Distance to the site's neighbours and density of states near the Fermi level for a set of point defects in crystals that contain titanium

The table lists the distance to the site's neighbours and density of states near the Fermi level of 9 point defects in crystals that contain titanium, as calculated with HSEsol in the unnamed plane-wave code.

```
crystal  crystal structure                      defect  mean distance to neighbours (Å)  DOS within 0.4 eV of the Fermi level (states/eV per atom)
TiIr3           Cu3Au type  Nb-doped, cell of 32 atoms                           2.7083                                                       0.48
TiAl3           Cu3Au type  Ge-doped, cell of 32 atoms                           2.7788                                                       0.44
TiPt3             P6_3/mmc  Pd-doped, cell of 32 atoms                           2.7412                                                       0.24
Ti2N              I4_1/amd                       25% V                           1.9674                                                       0.34
Ti2Rh               I4/mmm  Ta-doped, cell of 27 atoms                           2.8725                                                       0.33
Ti2AlC            P6_3/mmc                    5.56% Sn                           2.9851                                                       0.27
Ti5Sn3            P6_3/mcm  Al-doped, cell of 32 atoms                           2.8120                                                       0.49
TiS              NiAs type  Sn-doped, cell of 36 atoms                           2.6025                                                       0.41
Ti                     hcp                    3.12% Sr                           3.0111                                                       0.68
```

The distance to the site's neighbours ranges from 1.9674 Å for Ti2N with 25% V to 3.0111 Å for Ti with 3.12% Sr. In the present data, the density of states near the Fermi level and the distance to the site's neighbours are not related in any evident way.